### Band gap, mean nearest-neighbour distance and ionisation energy for films with (11-20) faces

Listed below are 9 films with (11-20) faces with their band gap, mean nearest-neighbour distance and ionisation energy, all calculated with PBE in Quantum ESPRESSO.

```
crystal            crystal structure                    film  band gap (eV)  mean nearest-neighbour distance (Å)  ionisation energy (eV)
RbKGeF6(11-20)                  P3m1                   5.9 Å          5.456                               2.0140                    7.51
LiTaO3(11-20)                    R-3                  10.5 Å          4.110                               1.9186                    7.04
CdS(11-20)                 NiAs type                   7.6 Å          1.543                               2.6418                    6.22
BaSrF4(11-20)                   R-3m                   6.4 Å          5.165                               2.5136                    6.17
K2NaCl3(11-20)                 P-3m1                   8.6 Å          4.360                               2.9136                    5.98
AlInCdO4(11-20)                  R3m                   5.0 Å          0.890                               1.9555                    5.60
Cd4Te3Se(11-20)                  R3m                   4.6 Å          1.891                               2.7241                    5.49
GaInAsP(11-20)                  P3m1                   6.2 Å          1.077                               2.4402                    5.38
Al2In2SbP3(11-20)                  –  8 Å, Sb at the surface          1.350                               2.4332                    5.13
```

At 7.51 eV, the ionisation energy of RbKGeF6(11-20) is the highest listed. Al2In2SbP3(11-20) sits at the other end with 5.13 eV. Sorting by band gap shows a tendency: the larger the band gap, the higher the ionisation energy, with some departures. BaSrF4(11-20) and LiTaO3(11-20) run against this tendency: BaSrF4(11-20) has the larger band gap of the two (5.165 eV against 4.110 eV), yet its ionisation energy is lower (6.17 eV against 7.04 eV). Mean ionisation energy: 5.37 eV for the 3 crystals that contain indium, 6.40 eV for the others.